Films that contain aluminium: mean nearest-neighbour distance, band gap and surface energy

For 11 films that contain aluminium, the table gives the mean nearest-neighbour distance, band gap and surface energy that the unnamed code yields at the r2SCAN+D4 level.

\begin{tabular}{lrrrrr}
\hline
crystal & crystal structure & film & mean nearest-neighbour distance (Å) & band gap (eV) & surface energy (J/m²) \\
\hline
Li3Al2GaO6(010) & C2/m & 8.5 Å & 1.8791 & 4.1 & 2.362 \\
AlN(11-20) & wurtzite & 7.8 Å & 1.8320 & 3.3 & 2.728 \\
Sr3Al2O6(101) & I4/mmm & 11.0 Å & 2.0185 & 2.8 & 1.152 \\
Al2Ga2SiO8(001) & C2/m & 22.4 Å & 1.7714 & 2.4 & 1.943 \\
Al2BN3(100) & Cmc2\_1 & 4.5 Å & 1.6793 & 2.2 & 3.181 \\
AlP(10-10) & wurtzite & 16.7 Å & 2.3331 & 2.1 & 1.034 \\
GaAlP2(11-20) & P3m1 & 11.7 Å & 2.3274 & 1.9 & 1.007 \\
GaAlAs2(11-20) & P3m1 & 8.0 Å & 2.4164 & 1.8 & 0.818 \\
Al3Cu2(11-20) & P-3m1 & 6.1 Å & 2.4707 & 0.0 & 1.303 \\
InAlN2(11-20) & R-3m & 7.7 Å & 2.0405 & 0.0 & 2.370 \\
Ga3AlN4(010) & C2/m & 4.5 Å & 2.0200 & 0.0 & 2.981 \\
\hline
\end{tabular}

Splitting the table, we find a mean band gap of 3.1 eV for the 3 crystals that contain oxygen and of 1.4 eV for all others. Where the band gap is larger, the mean nearest-neighbour distance is usually smaller. One exception involves Li3Al2GaO6(010) and Al2BN3(100). The band gap of Li3Al2GaO6(010) is larger (4.1 eV against 2.2 eV), but its mean nearest-neighbour distance is larger (1.8791 Å against 1.6793 Å).